Crystals that contain silicon: Fermi velocities

Using LDA in ABINIT 10.8.3, I worked out the Fermi velocities for 6 crystals that contain silicon, and these calculated values make up the table below. The geometries come from an earlier relaxation with rev-vdW-DF2. Unlike the other columns, the mean atomic mass comes straight from the formula rather than from the calculations.

```
crystal,mean Fermi velocity (×10⁵ m/s),mean atomic mass (u)
InAuSi (I4mm),9.45,113.3
InCuSi (I4mm),10.22,68.8
SiPbC2 (Pmm2),7.88,64.8
TiSiS2 (Pmm2),4.06,35.0
ZnSiN2 (P-6m2),3.45,30.4
SiC (rock salt),5.00,20.0
```

Broadly speaking, the Fermi velocity and the mean atomic mass rise together, though there are some exceptions. InCuSi and InAuSi are a case where the tendency fails, since InCuSi has the higher Fermi velocity (10.22 ×10⁵ m/s compared with 9.45 ×10⁵ m/s) but a mean atomic mass that is lower (68.8 u compared with 113.3 u). The Fermi velocity is highest for InCuSi, at 10.22 ×10⁵ m/s, and lowest for ZnSiN2, at 3.45 ×10⁵ m/s.